# Table of minimum optical phonon frequency, maximum zone-centre phonon frequency without LO shift and mean nearest-neighbour distance for crystals that contain indium

The table below lists 13 crystals that contain indium with their minimum optical phonon frequency, maximum zone-centre phonon frequency without LO shift and mean nearest-neighbour distance, all calculated with SevenNet-0 in SevenNet.

| crystal | min. optical phonon at Γ (cm⁻¹) | max. phonon at Γ, no LO shift (cm⁻¹) | mean nearest-neighbour distance (Å) |
|---|---|---|---|
| Sr2InPO6 (Fm-3m) | -67.71 | 866.91 | 1.994 |
| La2TiInO6 (P4/mmm) | -216.77 | 750.67 | 2.157 |
| Al2InAsN4 (P-42m) | 116.57 | 629.98 | 1.979 |
| Sc4InN5 (R3m) | 61.95 | 626.34 | 2.119 |
| GaIn2N3 (Imm2) | 100.98 | 557.62 | 2.047 |
| Sc2InN3 (I4/mmm) | 139.36 | 511.57 | 2.260 |
| AlGaInP3 (Cm) | 80.47 | 386.42 | 2.410 |
| AlGa3In2P6 (P3m1) | 37.16 | 384.37 | 2.420 |
| GaIn2As2N (Imm2) | 42.62 | 381.66 | 2.280 |
| Al2In4Sb5P (P3m1) | 21.30 | 309.10 | 2.723 |
| GaInAsP (R3m) | 64.38 | 305.45 | 2.504 |
| Ga2InAs3 (Imm2) | 64.13 | 215.08 | 2.521 |
| Cs2InAuBr6 (Fm-3m) | -68.95 | 137.81 | 3.011 |

- The mean nearest-neighbour distance ranges from 1.979 Å for Al2InAsN4 up to 3.011 Å for Cs2InAuBr6.
- There is a general tendency for the mean nearest-neighbour distance to be smaller in crystals whose maximum zone-centre phonon frequency without LO shift is higher.
- Compare La2TiInO6 with GaIn2N3. Although the maximum zone-centre phonon frequency without LO shift of La2TiInO6 (750.67 cm⁻¹) is higher than that of GaIn2N3 (557.62 cm⁻¹), the mean nearest-neighbour distance of La2TiInO6 (2.157 Å) is larger than that of GaIn2N3 (2.047 Å).

The negative values in the phonon table should not be read literally. They represent imaginary frequencies, which signal that this form of the structure is not stable.